Computed mean nearest-neighbour distance and formation energy for crystals that contain chromium

I calculated the mean nearest-neighbour distance and formation energy of 7 crystals that contain chromium with r2SCAN in the unnamed code, and the table below lists the results. The mean atomic mass is fixed by the formula, so it is not part of the calculated results.

| crystal | mean nearest-neighbour distance (Å) | mean atomic mass (u) | formation energy (eV/atom) |
|---|---|---|---|
| Cr2GeO4F2 (Pnma) | 1.831 | 30.96 | −2.46 |
| VCrB4 (Pmma) | 1.904 | 24.36 | −0.56 |
| TiCrCN (R3m) | 2.083 | 31.47 | −0.94 |
| Nb2CrWN2 (P4mm) | 2.122 | 74.94 | −0.84 |
| CrP (Pnma) | 2.293 | 41.48 | −0.43 |
| Cr2FeSe4 (spinel) | 2.459 | 67.96 | −0.70 |
| NbCr2 (cubic Laves) | 2.585 | 65.63 | 0.15 |

On the whole the mean atomic mass goes up with the mean nearest-neighbour distance, with some exceptions. I note NbCr2 as an exception. Against Nb2CrWN2, it has the larger mean nearest-neighbour distance (2.585 Å against 2.122 Å), while its mean atomic mass is lower (65.63 u against 74.94 u). I get the smallest mean nearest-neighbour distance for Cr2GeO4F2 (1.831 Å) and the largest mean nearest-neighbour distance for NbCr2 (2.585 Å).